Films with (110) faces: surface energy and work function

This table gives calculated surface energy and work function for 12 films with (110) faces. The method is PBE, and the calculations were done in VASP.

| crystal | crystal structure | film | surface energy (J/m²) | work function (eV) |
|---|---|---|---|---|
| HfTi3(110) | P4/mmm | 6.4 Å | 1.57 | 4.0 |
| TiZn(110) | CsCl type | 8.8 Å | 1.82 | 4.6 |
| TiAlCu2(110) | P4mm | 4.1 Å | 1.42 | 4.3 |
| Al2Ru(110) | I4/mmm | 17.8 Å | 1.72 | 4.4 |
| In(110) | I4/mmm | 14.6 Å | 0.33 | 3.8 |
| MoGe2(110) | I4/mmm | 11.8 Å | 1.66 | 4.3 |
| V(110) | bcc | 12.7 Å | 2.37 | 4.8 |
| NbP(110) | I4_1md | 10.6 Å | 2.17 | 3.8 |
| TiC(110) | rock salt | 6.1 Å | 3.48 | 3.7 |
| GaAlAs2(110) | P4/mmm | 8.0 Å | 0.44 | 4.9 |
| ZnHgO2(110) | Cmmm | 12.2 Å | 0.23 | 5.7 |
| LiPb(110) | CsCl type | 17.6 Å | 0.46 | 3.6 |

The surface energy is highest for TiC(110), at 3.48 J/m², and lowest for ZnHgO2(110), at 0.23 J/m². Sorted by surface energy, the crystals show no orderly pattern in their work functions. The 4 crystals that contain titanium have a mean surface energy of 2.07 J/m². For the others, the mean is 1.17 J/m².